The table lists Poisson's ratio, longitudinal speed of sound and elastic constant C44 for 18 crystals of three elements. All values were calculated with PET-OMAD-S in UPET.

```
crystal	structure	Poisson's ratio	longitudinal speed of sound (km/s)	C44 (GPa)
Mg3TiB8	P6/mmm	0.165	10.94	110
ScTi3N4	Pm-3m	0.203	9.60	154
ZrTi2C3	I4/mmm	0.228	8.89	131
YNiBi	half-Heusler	0.246	4.18	45
Ga2HgTe4	I-4	0.253	2.84	25
Ga4SbP3	P-43m	0.255	5.15	52
HfV4Si3	I4/mcm	0.261	6.55	72
LiGaS2	P-3m1	0.265	5.65	25
Al3SbAs2	I-4m2	0.273	5.14	43
GeSnTe2	P4/mmm	0.274	3.54	12
LiGaTe2	R-3m	0.278	3.31	23
Al2InAs3	I-4m2	0.291	4.82	40
Ba2SnS3	P-3m1	0.292	4.20	38
AlIn3As4	P3m1	0.296	4.18	22
AlIn4N5	R3m	0.327	5.79	46
CsPbBr3	cubic perovskite	0.336	2.51	3
Y2MgSe4	spinel	0.342	4.17	26
HfGaPd2	Heusler	0.454	3.85	23
```

There is a tendency here. Crystals with a higher longitudinal speed of sound usually have a higher elastic constant C44. Compare LiGaS2 with YNiBi. LiGaS2 has the higher longitudinal speed of sound (5.65 km/s against 4.18 km/s), but its elastic constant C44 is lower (25 GPa against 45 GPa).

Mean elastic constant C44: 132 GPa for the 3 crystals that contain titanium, 33 GPa for the rest. The highest elastic constant C44 is that of ScTi3N4, at 154 GPa. The lowest elastic constant C44 is that of CsPbBr3, at 3 GPa.